The maximum zone-centre phonon frequency without LO shift and formation energy reported here for 11 crystals of space group P3m1 that contain nitrogen are calculated values. They were obtained with SevenNet, using SevenNet-0.

<table>
<tr><th>crystal</th><th>max. phonon at Γ, no LO shift (cm⁻¹)</th><th>formation energy (eV/atom)</th></tr>
<tr><td>AlGa3In2N6</td><td>707.70</td><td>−0.405</td></tr>
<tr><td>Zr2HfTi3N6</td><td>553.03</td><td>−1.731</td></tr>
<tr><td>TiWN</td><td>618.72</td><td>−0.920</td></tr>
<tr><td>ZrWN</td><td>479.66</td><td>−0.653</td></tr>
<tr><td>HfWN</td><td>501.10</td><td>−0.762</td></tr>
<tr><td>Sc5BN6</td><td>1197.65</td><td>−1.356</td></tr>
<tr><td>GaAlN2</td><td>660.30</td><td>−0.989</td></tr>
<tr><td>MgHfN2</td><td>625.15</td><td>−1.404</td></tr>
<tr><td>HfTa2CN2</td><td>513.56</td><td>−1.075</td></tr>
<tr><td>Ta2WCN2</td><td>727.46</td><td>−0.476</td></tr>
<tr><td>Al2Ga3InN6</td><td>738.16</td><td>−0.680</td></tr>
</table>

A systematic dependence of the maximum zone-centre phonon frequency without LO shift on the formation energy cannot be identified from these data. Along the series TiWN 618.72 cm⁻¹, ZrWN 479.66 cm⁻¹, HfWN 501.10 cm⁻¹, in which one element is replaced by the one below it in the same group, the maximum zone-centre phonon frequency without LO shift does not change monotonically.